Films that contain selenium and their band gap and ionisation energy

For 14 films that contain selenium we compute the band gap and ionisation energy with PBE+D3(BJ), using GPAW, and collect the results in the table below. A relaxation with PBEsol precedes these calculations and fixes the crystal structures.

```
crystal           crystal structure                    film  band gap (eV)  ionisation energy (eV)
Sb4Te5Se(010)                    Cm                   4.2 Å            1.3                     4.5
BiSb3Te5Se(010)                  Cm                   8.5 Å            0.8                     4.5
InCuSe2(110)                  I-42d                   8.2 Å            0.7                     5.0
Cd2Hg3Te4Se(100)               Imm2                   9.1 Å            0.9                     5.1
ZnCdSe2(11-20)                  R3m                  10.3 Å            1.5                     5.6
ZnCdSeS(11-20)                  R3m                  12.0 Å            1.5                     5.7
GaAgTeSe(11-20)                P3m1                   3.8 Å            1.8                     5.7
Zn2TeSe(10-10)                    –  7 Å, Se at the surface            1.9                     5.7
Zn2CdSe2S(11-20)               P3m1                  10.1 Å            1.7                     5.7
Zn3Se2S(100)                 Cmc2_1                  17.6 Å            2.0                     5.8
Cd2SeS(11-20)                  P3m1                   6.3 Å            2.0                     5.9
BeCdSeS(11-20)                  R3m                   5.8 Å            2.3                     6.0
MgZnSe2(11-20)                  R3m                   4.1 Å            3.0                     6.1
MgSe(10-10)                wurtzite                  11.0 Å            2.7                     6.2
```

Among these crystals, MgZnSe2(11-20) has the largest band gap, 3.0 eV, and InCuSe2(110) the smallest, 0.7 eV. A larger band gap tends to go with a higher ionisation energy in this table. One exception concerns Sb4Te5Se(010) and InCuSe2(110): Sb4Te5Se(010) has the larger band gap, 1.3 eV compared with 0.7 eV, but its ionisation energy, 4.5 eV, is lower than the 5.0 eV of InCuSe2(110).